# Density, mean nearest-neighbour distance and band gap, crystals that contain magnesium

This table gives 12 crystals that contain magnesium with their density, mean nearest-neighbour distance and band gap, calculated in the unnamed code with r2SCAN.

```
crystal               density (g/cm³)  mean nearest-neighbour distance (Å)  band gap (eV)
CaMgC2O6 (R-3)                   2.88                                1.474            5.9
MgO (rock salt)                  3.60                                2.102            5.7
Mg2Al3GaO8 (Cm)                  4.04                                1.869            4.8
MgAlGaO4 (Cm)                    4.48                                1.896            4.0
Mg2AlGa3O8 (Cm)                  4.89                                1.908            3.6
MgTe (zinc blende)               3.73                                2.800            3.1
MgC2 (rutile)                    2.10                                1.550            2.9
MgCdS2 (P-4m2)                   3.48                                2.476            2.6
MgZnSe2 (R3m)                    4.20                                2.491            2.2
MgSn2O3 (P3m1)                   4.61                                2.095            1.5
SrMg2BiSb (P3m1)                 4.97                                3.003            1.3
Mg2Ge (antifluorite)             3.12                                2.757            0.4
```

Of all entries, SrMg2BiSb has the largest mean nearest-neighbour distance, 3.003 Å, and CaMgC2O6 the smallest mean nearest-neighbour distance, 1.474 Å. On the whole, mean nearest-neighbour distance runs against band gap: the larger the band gap, the smaller the mean nearest-neighbour distance, with exceptions. One exception: the band gap of MgO is larger than that of MgC2, 5.7 eV against 2.9 eV, yet its mean nearest-neighbour distance, 2.102 Å, is larger than 1.550 Å.